Below are 10 crystals that contain sulfur with their net spin moments per atom, as calculated using SIESTA with LDA. All geometries come from an earlier relaxation with PBE+D3(BJ). No calculation is behind the mean atomic mass. It is fixed by the formula.

\begin{tabular}{lrrr}
\hline
crystal & structure & net moment per atom (μB) & mean atomic mass (u) \\
\hline
VSnTe2S2 & P-6m2 & 0.10 & 81.5 \\
Cr2S3O3 & Cmm2 & 0.46 & 31.0 \\
NbVSn2S8 & P2/m & 0.13 & 53.1 \\
V4Te2Se3S3 & Pm & 0.23 & 66.0 \\
VAlSe2S2 & Pm & 0.00 & 50.0 \\
NbReMo2S8 & P-6m2 & 0.00 & 60.6 \\
TiVMo2S8 & P-6m2 & 0.02 & 45.6 \\
ReW2MoS8 & P-6m2 & 0.00 & 75.5 \\
VReMo2S8 & P-6m2 & 0.04 & 57.1 \\
VW3SeS7 & P3m1 & 0.03 & 75.5 \\
\hline
\end{tabular}

Across these crystals, mean atomic mass shows no clear dependence on net spin moment per atom. For the 4 entries that contain molybdenum, the mean net spin moment per atom comes to 0.01 μB. For the rest it is 0.16 μB.